# Films that contain nitrogen: band gap, surface energy, ionisation energy and mean nearest-neighbour distance

Below are band gap, surface energy, ionisation energy and mean nearest-neighbour distance for 6 films that contain nitrogen. They come from calculations with PBEsol, carried out in VASP.

| crystal | crystal structure | film | band gap (eV) | surface energy (J/m²) | ionisation energy (eV) | mean nearest-neighbour distance (Å) |
|---|---|---|---|---|---|---|
| InN(10-10) | wurtzite | 12.2 Å | 0.2 | 1.36 | 5.19 | 2.11 |
| AlIn2N3(010) | Imm2 | 15.2 Å | 0.6 | 1.66 | 5.17 | 1.97 |
| InAlN2(100) | Pmn2_1 | 8.2 Å | 1.1 | 1.62 | 5.44 | 1.91 |
| GaIn3N4(010) | Cm | 6.9 Å | 0.7 | 1.42 | 5.46 | 2.00 |
| AlBN2(11-20) | R3m | 7.1 Å | 2.0 | 1.45 | 4.86 | 1.59 |
| NaSi2N3(110) | Cmc2_1 | 9.5 Å | 3.1 | 1.51 | 4.50 | 1.81 |

NaSi2N3(110) has the largest band gap here, at 3.1 eV, and InN(10-10) the smallest, at 0.2 eV. In most pairs of crystals, the one with the larger band gap has the smaller mean nearest-neighbour distance. GaIn3N4(010) and AlIn2N3(010) go against this tendency. GaIn3N4(010) has the larger band gap (0.7 eV against 0.6 eV), yet its mean nearest-neighbour distance is larger (2.00 Å against 1.97 Å).